Calculated maximum shift of a host atom and density of states near the Fermi level of point defects in crystals that contain germanium

This table holds 7 point defects in crystals that contain germanium. Its columns give the maximum shift of a host atom and density of states near the Fermi level. All values came from PBE calculations in VASP.

| crystal | crystal structure | defect | max. shift of a host atom (Å) | DOS within 0.4 eV of the Fermi level (states/eV per atom) |
|---|---|---|---|---|
| Si8GeC3 | Cm | C vacancy (site 2 of 3), cell of 35 atoms | 0.6 | 0.18 |
| SiGe4Sn3 | P3m1 | Ge vacancy (site 2 of 4), cell of 31 atoms | 0.3 | 0.23 |
| Ni6SiGe | P4/mmm | Ge-on-Ni antisite (next to 8 Ni and 4 Si), cell of 32 atoms | 0.2 | 0.57 |
| WSiGe2O8 | Immm | Si-on-Ge antisite, cell of 24 atoms | 0.1 | 0.23 |
| GeSb2Te4 | R-3m | Te-on-Ge antisite, cell of 28 atoms | 0.1 | 0.49 |
| MoSiGe | I4mm | Mo vacancy, cell of 26 atoms | 0.1 | 0.19 |
| GeSn | zinc blende | Li interstitial, cell of 33 atoms | 0.0 | 0.13 |

The maximum shift of a host atom ranged from 0.0 Å for the Li interstitial in GeSn to 0.6 Å for the C vacancy in Si8GeC3. Knowing the density of states near the Fermi level did not help to predict the maximum shift of a host atom here. The two were not clearly related.